Values of Young's modulus, elastic constant C44 and elastic constant C12 in a set of crystals of two elements

All entries in the table come from PET-OMat-S calculations in UPET and give the Young's modulus, elastic constant C44 and elastic constant C12 of 8 crystals of two elements.

| crystal | Young's modulus (GPa) | C44 (GPa) | C12 (GPa) |
|---|---|---|---|
| Ni4Pt (R-3m) | 246.0 | 80.82 | 155.12 |
| Sc4C3 (R-3m) | 108.8 | 53.81 | 102.71 |
| Cu2Ag (cubic Laves) | 105.8 | 47.34 | 93.79 |
| Ta6Al7 (R-3m) | 216.0 | 70.72 | 90.71 |
| ScRh (CsCl type) | 171.1 | 53.58 | 74.37 |
| SmO (rock salt) | 203.3 | 61.86 | 67.23 |
| MgSc (CsCl type) | 60.0 | 49.15 | 42.24 |
| Sr4As3 (I-43d) | 43.6 | 12.01 | 15.43 |

- The Young's modulus is usually higher where the elastic constant C44 is higher.
- Exceptions exist. One is Sc4C3, whose elastic constant C44 of 53.81 GPa is higher than the 53.58 GPa of ScRh, while its Young's modulus of 108.8 GPa is lower than the 171.1 GPa of ScRh.
- The Young's modulus is highest for Ni4Pt, at 246.0 GPa, and lowest for Sr4As3, at 43.6 GPa.